We calculated the distance to the site's neighbours, maximum gap near the Fermi level, change in volume per atom and substitution energy of 11 fluorine-doped crystals that contain oxygen with PBE, using the unnamed plane-wave code, and collected the results in the table below.

```
crystal       crystal structure                     defect  mean distance to neighbours (Å)  max. gap near the Fermi level (eV)  change in volume (%)  substitution energy (eV)
In2PO5                      P-1  F-doped, cell of 32 atoms                            1.641                                1.55                   6.0                       0.8
TiO2                     C222_1  F-doped, cell of 36 atoms                            1.953                                3.19                   1.0                       0.6
ZrTi2Pb3O9                 P4mm  F-doped, cell of 30 atoms                            2.012                                2.14                  -4.1                      -0.1
SiGeO4                     Cmmm  F-doped, cell of 24 atoms                            2.031                                1.84                   4.0                       1.9
TaNbO5                   P2_1/m  F-doped, cell of 28 atoms                            2.103                                1.82                   0.2                       0.2
TaNO                     P2_1/c  F-doped, cell of 24 atoms                            2.201                                1.91                   0.6                       0.6
Ba2TiSnO6                  Pmm2  F-doped, cell of 40 atoms                            2.253                                1.61                   0.7                      -0.5
MgZn3O4                    R-3m  F-doped, cell of 32 atoms                            2.282                                1.10                   2.4                       0.4
Mg4Zn3O7                   C2/m  F-doped, cell of 42 atoms                            2.284                                1.80                   2.3                       0.8
Ba2SrZr2SnO9               Cmmm  F-doped, cell of 30 atoms                            2.335                                2.66                   3.2                       0.7
La2O3                    P6/mmm  F-doped, cell of 30 atoms                            2.576                                1.68                   0.3                      -0.4
```

Among these crystals, the substitution energy was highest for F-doped SiGeO4, with 1.9 eV, and lowest for F-doped Ba2TiSnO6, with -0.5 eV. Crystals with a larger change in volume per atom mostly showed a higher substitution energy as well. Against this tendency, the change in volume per atom of F-doped Ba2TiSnO6 (0.7 %) exceeded that of F-doped TaNbO5 (0.2 %), while the substitution energy of F-doped Ba2TiSnO6, at -0.5 eV, was lower than that of F-doped TaNbO5, at 0.2 eV. For the 3 crystals that contain titanium, the mean substitution energy came to 0.0 eV. For the remaining crystals it came to 0.6 eV. Only neutral defects were considered, with energies referenced to atoms exchanged with the pure elements.